The table below gives the defect formation energy, outward shift of the neighbours and maximum shift of a host atom of 14 gallium vacancies, which I calculated with PBEsol in VASP 6.6.1.

| crystal | crystal structure | defect | defect formation energy (eV) | mean outward shift of neighbours (Å) | max. shift of a host atom (Å) |
|---|---|---|---|---|---|
| Al3Ga2InN6 | P3m1 | Ga vacancy (site 2 of 2), cell of 35 atoms | 7.287 | 0.228 | 0.2 |
| Sc3AlGaN5 | I4mm | Ga vacancy, cell of 49 atoms | 3.825 | 0.220 | 0.3 |
| GaAl3N4 | P3m1 | Ga vacancy, +3% biaxial strain in the (0001) plane, cell of 31 atoms | 7.471 | 0.196 | 0.2 |
| Na2AlGaO4 | Pc | Ga vacancy, cell of 31 atoms | 10.168 | 0.190 | 0.3 |
| AlGa5N6 | Cm | Ga vacancy (site 2 of 5), cell of 35 atoms | 7.567 | 0.170 | 0.2 |
| AlGaAsN | P3m1 | Ga vacancy, cell of 35 atoms | -0.343 | 0.153 | 0.4 |
| Ga5Pd | I4/mcm | Ga vacancy (9-fold site), cell of 23 atoms | 0.525 | -0.070 | 0.6 |
| Al2GaInP4 | R3m | Ga vacancy, cell of 31 atoms | 4.226 | -0.071 | 0.1 |
| Ga2In2As3P | R3m | Ga vacancy (next to 3 As and 1 P), cell of 31 atoms | 3.300 | -0.195 | 0.5 |
| Ga2AsP | Cmm2 | Ga vacancy (site 4 of 4), cell of 31 atoms | 3.680 | -0.252 | 0.4 |
| Ga2SbAs | P-4m2 | Ga vacancy, cell of 31 atoms | 2.172 | -0.336 | 0.5 |
| Ga4InSb5 | R3m | Ga vacancy (site 3 of 4), cell of 29 atoms | 1.914 | -0.339 | 0.4 |
| Ga7SbAs2P4 | Cm | Ga vacancy (next to 1 As, 1 P and 2 Sb), cell of 27 atoms | 2.279 | -0.361 | 0.6 |
| Ga3Sb2As | I-4m2 | Ga vacancy (next to 4 Sb), cell of 29 atoms | 1.840 | -0.420 | 0.4 |

I see a general tendency for the defect formation energy to decrease as the maximum shift of a host atom increases. The tendency does not hold for the Ga vacancy in Ga7SbAs2P4 and the Ga vacancy in AlGaAsN. Although the Ga vacancy in Ga7SbAs2P4 has the larger maximum shift of a host atom, 0.6 Å compared with 0.4 Å, its defect formation energy of 2.279 eV is higher than the -0.343 eV of the Ga vacancy in AlGaAsN. Another case I noted: the maximum shift of a host atom of the Ga vacancy in Na2AlGaO4 is larger than that of the Ga vacancy in Al2GaInP4 (0.3 Å and 0.1 Å), while its defect formation energy, at 10.168 eV, is higher than the 4.226 eV I obtained for the Ga vacancy in Al2GaInP4. Averaged over the 7 crystals that contain aluminium, the defect formation energy is 5.743 eV. For the rest it is 2.244 eV. The defect energies are for neutral defects, with atoms exchanged with the pure elements.